**Calculated longitudinal speed of sound and formation energy of crystals of four elements**

The table lists the longitudinal speed of sound and formation energy of 6 crystals of four elements, as calculated with LDA in the unnamed plane-wave code.

```
crystal             longitudinal speed of sound (km/s)  formation energy (eV/atom)
SrCaSn2O6 (P4/mmm)                                7.07                       -2.47
CaCoNiSi2 (I-4m2)                                 6.55                       -0.72
SiGe3N4O2 (P1)                                    6.54                       -1.10
SrSn2PbO6 (P4/mmm)                                6.17                       -2.09
Zn4TeSe2S (I-42m)                                 4.52                       -0.64
Zn2HgSeS2 (Cm)                                    4.25                       -0.62
```

A tendency can be seen for the formation energy to be lower in crystals whose longitudinal speed of sound is higher. CaCoNiSi2 and SrSn2PbO6 go against this. Although the longitudinal speed of sound of CaCoNiSi2 (6.55 km/s) is higher than that of SrSn2PbO6 (6.17 km/s), a higher formation energy is obtained for CaCoNiSi2: -0.72 eV/atom against -2.09 eV/atom. A mean formation energy of -1.89 eV/atom is found for the 3 crystals that contain oxygen, compared with -0.66 eV/atom for the rest.